Using VASP 6.6.1 with HSE03, I obtained minimum direct gap, ionisation energy and electron affinity for 8 films that contain oxygen. These are listed in the table. The geometries had been relaxed with PBEsol before I ran these calculations.

```
crystal	crystal structure	film	minimum direct gap (eV)	ionisation energy (eV)	electron affinity (eV)
La2Si3N4O3(100)	P-42_1m	7.8 Å	2.549	4.4	1.9
ZrHfO4(110)	I4_1/a	5.4 Å	4.074	6.0	1.9
MgO(10-10)	wurtzite	14.3 Å	4.258	6.4	2.3
ZrTiO4(100)	I-4m2	3.9 Å	5.297	8.1	3.1
CoSbO4(110)	Imma	8.4 Å	2.720	7.4	4.7
SnSiO4(100)	P-42_1m	8.9 Å	3.443	8.8	5.3
GeO2(100)	rutile	8.9 Å	3.777	9.6	5.9
GeSnO4(010)	P2_1/c	9.3 Å	3.117	9.2	6.1
```

No clear connection between the electron affinity and the minimum direct gap shows up in these results. The largest minimum direct gap in the table belongs to ZrTiO4(100) (5.297 eV), the smallest to La2Si3N4O3(100) (2.549 eV).